# Calculation of mean nearest-neighbour distance, band gap and surface energy for films that contain aluminium

In the table, calculated values of the mean nearest-neighbour distance, band gap and surface energy are given for 7 films that contain aluminium. The calculations were performed with VASP at the r2SCAN level.

\begin{tabular}{lrrrrr}
\hline
crystal & crystal structure & film & mean nearest-neighbour distance (Å) & band gap (eV) & surface energy (J/m²) \\
\hline
Al2Se3(010) & Cc & 13.4 Å & 2.35 & 2.408 & 0.473 \\
AlInP2(100) & P-4m2 & 14.0 Å & 2.42 & 1.293 & 0.851 \\
Al3CoNiCu(010) & Amm2 & 8.2 Å & 2.44 & 0.000 & 1.647 \\
AlGaSbAs(11-20) & P3m1 & 4.2 Å & 2.45 & 1.868 & 0.505 \\
Al2Pd(311) & antifluorite & 5.3 Å & 2.48 & 0.000 & 1.680 \\
Al2Pt(110) & antifluorite & 6.3 Å & 2.50 & 0.000 & 1.535 \\
Al3Ir(11-20) & R-3m & 4.3 Å & 2.58 & 0.000 & 1.640 \\
\hline
\end{tabular}

The surface energy and the band gap are found to change in opposite directions in most cases. The highest surface energy in the table is found for Al2Pd(311) (1.680 J/m²), and the lowest for Al2Se3(010) (0.473 J/m²).